The formation energy, density, estimated Vickers hardness and Debye temperature of the 7 crystals of four elements in the following table are calculated values, obtained with MACE-MPA-0 as implemented in MACE 0.3.16.

| crystal | formation energy (eV/atom) | density (g/cm³) | estimated Vickers hardness (GPa) | elastic Debye temperature (K) |
|---|---|---|---|---|
| Al8In2As5P5 (Cm) | −0.480 | 3.523 | 5 | 376 |
| Ga8Sb3As3P2 (P3m1) | −0.251 | 4.971 | 4 | 275 |
| Al2GaSb2As (Cm) | −0.239 | 4.450 | 4 | 272 |
| GaIn5As2N4 (Cm) | 0.000 | 6.262 | 5 | 285 |
| Ga2In4As5P (Cm) | −0.272 | 5.124 | 4 | 244 |
| GaIn4Sb4As (Cm) | −0.142 | 5.421 | 3 | 194 |
| Al3GaSb2As2 (Amm2) | −0.279 | 4.269 | 4 | 287 |

In general, a higher estimated Vickers hardness goes along with a higher Debye temperature in this set. The tendency does not hold for every pair. GaIn5As2N4 has the higher estimated Vickers hardness (5 GPa against 4 GPa for Al3GaSb2As2), yet its Debye temperature of 285 K is lower than that of Al3GaSb2As2, at 287 K. Averaged over the 3 entries that contain aluminium, the Debye temperature is 312 K, compared with 250 K for the rest.